I calculated the ionisation energy, minimum direct gap and electron affinity of 9 films with (10-11) faces with r2SCAN in VASP 6.6.1. The results are in the table. The geometries come from a prior relaxation with PBEsol.

```
crystal          crystal structure                    film  ionisation energy (eV)  minimum direct gap (eV)  electron affinity (eV)
GaInO3(10-11)                  R-3                   8.6 Å                    6.72                     1.74                     5.0
TeS2(10-11)                      –  10 Å, S at the surface                    5.55                     0.65                     5.1
MgGeO3(10-11)                  R-3                   8.2 Å                    6.16                     2.90                     3.3
Si(10-11)                 P6_3/mmc        10.3 Å, H-capped                    4.76                     1.40                     3.7
Ge(10-11)                 P6_3/mmc        10.7 Å, H-capped                    4.53                     0.92                     3.6
Li2ZrN2(10-11)               P-3m1                  10.0 Å                    3.57                     1.78                     2.0
TiO2(10-11)                 P6_222                   7.8 Å                    8.26                     3.99                     4.4
TiZnO3(10-11)                  R-3                   8.4 Å                    6.97                     3.15                     3.8
SrAl2Si2(10-11)              P-3m1                   6.5 Å                    3.59                     0.53                     3.4
```

- The minimum direct gap is largest for TiO2(10-11) (3.99 eV) and smallest for SrAl2Si2(10-11) (0.53 eV).
- As a tendency, a larger minimum direct gap goes with a higher ionisation energy.
- An exception is Li2ZrN2(10-11): its minimum direct gap is larger than that of TeS2(10-11) (1.78 eV against 0.65 eV), yet its ionisation energy is lower (3.57 eV against 5.55 eV).
- The mean minimum direct gap is 2.94 eV for the 4 crystals that contain oxygen and 1.06 eV for the remainder.